Listed here are 12 point defects in crystals that contain strontium together with their maximum gap near the Fermi level and substitution energy, which were obtained from PBE calculations in GPAW.

| crystal | crystal structure | defect | max. gap near the Fermi level (eV) | substitution energy (eV) |
|---|---|---|---|---|
| BaSrF4 | R-3m | Ca-doped, cell of 24 atoms | 6.4 | 0.34 |
| Sr3CdF8 | Pm-3m | Ca-doped, cell of 48 atoms | 5.0 | -5.31 |
| BaSrCl2F2 | Imma | Se-doped, cell of 24 atoms | 3.9 | 3.35 |
| Sr2ZrHfO6 | I4/m | K-doped, cell of 40 atoms | 3.8 | 4.21 |
| BaSrO2 | P4/mmm | Cs-doped, cell of 32 atoms | 2.3 | 4.10 |
| SrTi2PbO6 | P4mm | Bi-doped, cell of 40 atoms | 2.2 | 4.89 |
| SrZrO3 | Imma | Bi-doped, cell of 30 atoms | 2.0 | 8.15 |
| Sr2NCl | R-3m | S-doped, cell of 28 atoms | 1.9 | -1.61 |
| Ba3Na2SrLi2H12 | P-4m2 | Mg-doped, cell of 40 atoms | 1.8 | 0.81 |
| SrC2 | I4/mmm | Ba-doped, cell of 24 atoms | 1.7 | 0.36 |
| SrMg2N2 | P-3m1 | S-doped, cell of 30 atoms | 1.6 | -0.39 |
| SrAlGaTe4 | I222 | Cs-doped, cell of 28 atoms | 0.9 | 2.18 |

Here the maximum gap near the Fermi level and the substitution energy appear to be largely unrelated. Of all entries, Ca-doped Sr3CdF8 has the lowest substitution energy at -5.31 eV, whereas Bi-doped SrZrO3 reaches 8.15 eV, the highest substitution energy listed. For each defect, the energy refers to a neutral defect and to atoms exchanged with the pure elements.